**The volume per atom, shear modulus and minimum optical phonon frequency of selected crystals of space group Cmcm that contain oxygen, as calculated**

The data set covers 17 crystals of space group Cmcm that contain oxygen. For each of them the volume per atom, shear modulus and minimum optical phonon frequency were calculated in MACE 0.3.16 with MACE-MPA-0, and the results are listed in the table.

| crystal | volume per atom (Å³) | shear modulus (GPa) | min. optical phonon at Γ (cm⁻¹) |
|---|---|---|---|
| BaCaZr2O6 | 14.494 | 78.1 | 56 |
| MgTeO4 | 13.756 | 33.9 | 89 |
| SrCoSO | 17.731 | 30.1 | 21 |
| FeAsO4 | 12.325 | 48.7 | 124 |
| VZnO3 | 14.691 | 24.1 | 76 |
| CaCoSO | 16.253 | 26.7 | -108 |
| Y2ZrO5 | 16.105 | 45.0 | 88 |
| Na2TeO4 | 16.157 | 16.1 | 17 |
| SrCuSO | 19.306 | 28.0 | 50 |
| BaCdSO | 22.453 | 18.8 | -50 |
| Al2SnO5 | 11.284 | 78.9 | 121 |
| SrCuSeO | 20.614 | 26.4 | 45 |
| CsAgO | 30.722 | 7.4 | 26 |
| BaZr2SnO6 | 15.356 | 72.7 | -68 |
| GdYCuO4 | 12.881 | 60.0 | -133 |
| CeGdCuO4 | 13.208 | 57.6 | -130 |
| VCdO3 | 17.048 | 11.1 | 61 |

Among the crystals listed, the highest shear modulus belongs to Al2SnO5 (78.9 GPa) and the lowest shear modulus to CsAgO (7.4 GPa). In general, the shear modulus runs against the volume per atom: where the volume per atom is larger, the shear modulus is usually lower.

One departure from this trend is BaCaZr2O6: its volume per atom of 14.494 Å³ is larger than that of FeAsO4 (12.325 Å³), yet its shear modulus, 78.1 GPa, is higher than the 48.7 GPa of FeAsO4. The crystals SrCoSO and VZnO3 likewise depart from the tendency. Although SrCoSO has the larger volume per atom of the two, 17.731 Å³ against 14.691 Å³ for VZnO3, it shows the higher shear modulus, 30.1 GPa against 24.1 GPa. Wherever a phonon table contains a negative frequency, that value denotes an imaginary mode, and the structure in question is therefore not stable as given.